### Point defects in crystals that contain sodium: maximum atomic spin moment and defect formation energy

Here we turn to 7 point defects in crystals that contain sodium, whose maximum atomic spin moment and defect formation energy were calculated with r2SCAN. All calculations were made in the unnamed plane-wave code, and the table below sets out the results.

| crystal | crystal structure | defect | max. spin moment of an atom (μB) | defect formation energy (eV) |
|---|---|---|---|---|
| NaI | rock salt | I vacancy, cell of 31 atoms | 0.02 | 0.823 |
| NaMgAs | P4/nmm | As interstitial, cell of 49 atoms | 0.16 | 1.973 |
| NaCoO2 | R-3m | Na vacancy, cell of 27 atoms | 0.12 | 2.357 |
| Na7Al3O8 | P-1 | Na vacancy (site 7 of 7), cell of 35 atoms | 0.17 | 3.724 |
| Na2PtC2 | P-3m1 | C vacancy, cell of 29 atoms | 0.67 | 4.085 |
| NaLaZr2O6 | Imm2 | Na-on-La antisite, cell of 40 atoms | 0.42 | 8.700 |
| Na2TaNbO6 | R3 | Nb vacancy, cell of 39 atoms | 0.78 | 17.835 |

The highest defect formation energy in the table belongs to the Nb vacancy in Na2TaNbO6 (17.835 eV), the lowest to the I vacancy in NaI (0.823 eV). The maximum atomic spin moment tends to follow the defect formation energy. Crystals whose defect formation energy is higher mostly show a larger maximum atomic spin moment, though not in every case. The Na vacancy in NaCoO2 is an exception: its defect formation energy is higher than that of the As interstitial in NaMgAs (2.357 eV against 1.973 eV), yet its maximum atomic spin moment is smaller, 0.12 μB against 0.16 μB. It is useful to split the table. The 4 crystals that contain oxygen average 8.154 eV in defect formation energy, while the others average 2.294 eV. All defects considered here are neutral. Their energies refer to exchange of atoms with the pure elements.